We calculated the density and formation energy for 14 crystals that contain hafnium with r2SCAN in VASP 6.6.1. The results are given in the table.

<table>
<tr><th>crystal</th><th>density (g/cm³)</th><th>formation energy (eV/atom)</th></tr>
<tr><td>HfCoCu2Se4 (I-42m)</td><td>6.3</td><td>−0.622</td></tr>
<tr><td>HfSi2SnC2 (Imm2)</td><td>7.0</td><td>−0.025</td></tr>
<tr><td>HfPb2Se4 (I4/mmm)</td><td>7.5</td><td>−0.809</td></tr>
<tr><td>HfPtSi (Pnma)</td><td>13.9</td><td>−1.174</td></tr>
<tr><td>HfSiO4 (P-6m2)</td><td>3.3</td><td>−3.304</td></tr>
<tr><td>HfSi3C4 (P3m1)</td><td>5.5</td><td>−0.254</td></tr>
<tr><td>HfPbO3 (I4/m)</td><td>8.5</td><td>−2.783</td></tr>
<tr><td>Hf5InN6 (C2/m)</td><td>12.9</td><td>−1.540</td></tr>
<tr><td>HfPt3Si4 (Pm)</td><td>11.3</td><td>−0.581</td></tr>
<tr><td>HfSi2GeO8 (P3)</td><td>3.2</td><td>−2.822</td></tr>
<tr><td>ZrHfTi2O8 (Imm2)</td><td>5.9</td><td>−3.566</td></tr>
<tr><td>ZrHfTi2Si4 (Pmmm)</td><td>6.2</td><td>−0.483</td></tr>
<tr><td>Sr6HfO8 (Fm-3m)</td><td>5.3</td><td>−3.230</td></tr>
<tr><td>ZrHf2NbO8 (C2/m)</td><td>7.5</td><td>−3.531</td></tr>
</table>

Of all entries, HfSi2SnC2 had the highest formation energy (−0.025 eV/atom) and ZrHfTi2O8 the lowest formation energy (−3.566 eV/atom). Comparing the columns for density and formation energy revealed no clear tendency in either direction. Averaged over the 6 crystals that contain oxygen, the formation energy was −3.206 eV/atom. The remaining crystals averaged −0.686 eV/atom.